The calculations covered 10 point defects in crystals that contain tin. They were done in Quantum ESPRESSO 7.5 with PBEsol. The table records the maximum atomic spin moment and maximum gap near the Fermi level for each.

```
crystal    crystal structure                                      defect  max. spin moment of an atom (μB)  max. gap near the Fermi level (eV)
Ge2SnN4                  R3m                  Al-doped, cell of 28 atoms                             0.076                                1.40
GeSnS4                   I-4                  Bi-doped, cell of 30 atoms                             0.118                                1.19
Si3SnO8                   C2                  Al-doped, cell of 24 atoms                             0.121                                3.29
Mg2GeSnO6                 R3  Mg vacancy (site 1 of 2), cell of 39 atoms                             0.273                                2.22
K2SnO3                  Pnma                Sn vacancy, cell of 23 atoms                             0.316                                1.26
GeSn3O8                 Cmmm  Sn vacancy (site 2 of 2), cell of 23 atoms                             0.480                                1.16
SnSiO4                C222_1                   N-doped, cell of 24 atoms                             0.562                                1.64
ZnSnO3                  C2/m                                     16.7% N                             0.570                                0.21
SnO2                      P1                                     12.5% N                             0.713                                0.97
GeSnO4               P-42_1m                                     12.5% V                             0.777                                0.83
```

A larger maximum atomic spin moment generally went with a smaller maximum gap near the Fermi level. This was a tendency, not a strict rule. N-doped SnSiO4 went against this. Its maximum atomic spin moment was larger than that of Bi-doped GeSnS4 (0.562 μB against 0.118 μB). Yet its maximum gap near the Fermi level was larger: 1.64 eV against 1.19 eV.

Another case went against the trend. We compared Al-doped Si3SnO8 with Al-doped Ge2SnN4. The maximum atomic spin moment was larger for Al-doped Si3SnO8 (0.121 μB against 0.076 μB). The maximum gap near the Fermi level of Al-doped Si3SnO8 was larger than that of Al-doped Ge2SnN4, though (3.29 eV against 1.40 eV). By maximum atomic spin moment, N-doped SnSiO4 and ZnSnO3 with 16.7% N were almost twins, with 0.562 μB and 0.570 μB. By maximum gap near the Fermi level they were not, with 1.64 eV and 0.21 eV.